# A table of crystals that contain beryllium with their density, band gap and mean nearest-neighbour distance

For 10 crystals that contain beryllium, the table gives the density, band gap and mean nearest-neighbour distance. These are calculated values, obtained with PBEsol in VASP. The mean atomic mass is not a result of the calculations. It follows directly from the formula of each crystal.

```
crystal      structure  density (g/cm³)  band gap (eV)  mean atomic mass (u)  mean nearest-neighbour distance (Å)
LaYBe2O5            Cc              5.6          4.447                    36                               1.7732
MgZnBeTe3         P3m1              4.8          1.770                    80                               2.5571
Zn2Be3Cd2S7        R3m              3.9          1.734                    43                               2.2052
ZnBeTeSe         I-4m2              5.2          1.537                    70                               2.3617
Be2Si2AsP3          Pm              3.0          0.000                    30                               2.1790
TiBeCo2        Heusler              6.9          0.000                    44                               2.3891
BeHg3SeS3          R3m              7.0          0.000                    98                               2.3743
Pr3BePSe4        P-43m              5.4          0.000                    87                               2.5141
Be2GeSnBi4         I-4              7.5          0.000                   131                               2.5845
CrBe12          I4/mmm              2.5          0.000                    12                               2.1344
```

Of all the crystals in the table, Be2GeSnBi4 has the largest mean nearest-neighbour distance, 2.5845 Å, and LaYBe2O5 the smallest, 1.7732 Å. In most of the table, the mean nearest-neighbour distance grows with the mean atomic mass, so that a higher mean atomic mass tends to come with a larger mean nearest-neighbour distance. BeHg3SeS3 and MgZnBeTe3 go against this. Although BeHg3SeS3 has the higher mean atomic mass of the two (98 u and 80 u), its mean nearest-neighbour distance of 2.3743 Å is smaller than the 2.5571 Å of MgZnBeTe3.